# Calculated mean nearest-neighbour distance, formation energy and density of crystals that contain lanthanum

The values in the table below are the mean nearest-neighbour distance, formation energy and density of 12 crystals that contain lanthanum, calculated with PBE using CP2K. The mean atomic mass is listed only for reference, since it follows from the formula rather than from the calculations.

```
crystal	structure	mean atomic mass (u)	mean nearest-neighbour distance (Å)	formation energy (eV/atom)	density (g/cm³)
LaScO3	R-3c	46	2.161	-3.4762	5.67
CaLa2ZrO6	P2_1/c	51	2.190	-3.3285	5.61
LaYTa2O8	C2	60	1.972	-3.2796	7.50
La2Si2O7	Fd-3m	41	1.982	-2.7613	5.75
La2ScS3	Immm	70	2.767	-2.0200	5.04
LaFePO	P4/nmm	60	2.298	-1.8793	6.05
LaNbSn2O6	P4/mmm	57	2.270	-1.7127	5.65
LaTiSe2N	I2_12_12_1	72	2.422	-1.4099	5.83
La2Pt2SiGe	Imm2	128	2.713	-1.0924	9.21
LaScGe	I4/mmm	85	3.037	-0.7115	5.39
LaSn2Pb	P4/mmm	146	3.468	-0.4938	8.20
LaAl2B	P6_222	51	2.441	-0.1585	4.47
```

The formation energy and the mean nearest-neighbour distance broadly go together here, so that a higher formation energy usually comes with a larger mean nearest-neighbour distance. Not every pair fits, though. LaTiSe2N has a formation energy of −1.4099 eV/atom and La2ScS3 one of −2.0200 eV/atom, so LaTiSe2N is the one with the higher formation energy, and still its mean nearest-neighbour distance of 2.422 Å is smaller than the 2.767 Å of La2ScS3. The same happens with LaYTa2O8 and LaScO3. At −3.2796 eV/atom, LaYTa2O8 has a higher formation energy than LaScO3 (−3.4762 eV/atom), but its mean nearest-neighbour distance (1.972 Å) is still smaller than that of LaScO3 (2.161 Å). Averaged over the 6 crystals that contain oxygen, the formation energy is −2.7396 eV/atom, compared with −0.9810 eV/atom for the rest. LaAl2B comes out with the highest formation energy in the table (−0.1585 eV/atom), and LaScO3 with the lowest formation energy (−3.4762 eV/atom).